### Mean nearest-neighbour distance and surface energy of films that contain caesium

The table below lists the mean nearest-neighbour distance and surface energy of 7 films that contain caesium, all calculated with PET-OMat-S in UPET.

| crystal | crystal structure | film | mean nearest-neighbour distance (Å) | surface energy (J/m²) |
|---|---|---|---|---|
| Cs2ZrI6(111) | Fm-3m | 6.7 Å | 3.13 | 0.024 |
| Cs2SnI4Br2(110) | Imm2 | 6.9 Å | 3.03 | 0.025 |
| CsLaSi4(110) | C222_1 | 6.7 Å | 2.69 | 0.046 |
| CsI(001) | rock salt | 15.6 Å | 3.90 | 0.060 |
| Cs4PBr(11-20) | R-3m | 12.5 Å | 3.46 | 0.082 |
| Cs2Mo(001) | Pnma | 6.3 Å | 4.02 | 0.085 |
| Cs2KScCl6(110) | Fm-3m | 11.7 Å | 2.78 | 0.164 |

In this table, mean nearest-neighbour distance and surface energy show no clear relation to each other. The 3 crystals that contain iodine have a mean surface energy of 0.036 J/m², the others one of 0.094 J/m².